**Calculated maximum zone-centre phonon frequency without LO shift and volume per atom for crystals that contain aluminium**

Using PET-OMat-S in UPET 0.3.1, the maximum zone-centre phonon frequency without LO shift and volume per atom were calculated for 6 crystals that contain aluminium, and the results are tabulated below.

```
crystal      structure  max. phonon at Γ, no LO shift (cm⁻¹)  volume per atom (Å³)
Al3CoNiIr         P4mm                                 403.2                  12.5
YAl2Ga4SbN8      I-4m2                                 664.8                  13.1
Al2PN           Pmn2_1                                 613.2                  14.9
TiNbAl6           Cmmm                                 373.4                  16.0
LuAlO3        P6_3/mmc                                 814.0                  11.4
Al4AgPd         P4/mmm                                 313.0                  18.5
```

Al4AgPd has the largest volume per atom (18.5 Å³), while LuAlO3 has the smallest volume per atom (11.4 Å³). Where the volume per atom is larger, the maximum zone-centre phonon frequency without LO shift is mostly lower. Compare YAl2Ga4SbN8 with Al3CoNiIr: the volume per atom is 13.1 Å³ against 12.5 Å³, so larger for YAl2Ga4SbN8, while the maximum zone-centre phonon frequency without LO shift of YAl2Ga4SbN8 is higher, 664.8 cm⁻¹ against 403.2 cm⁻¹.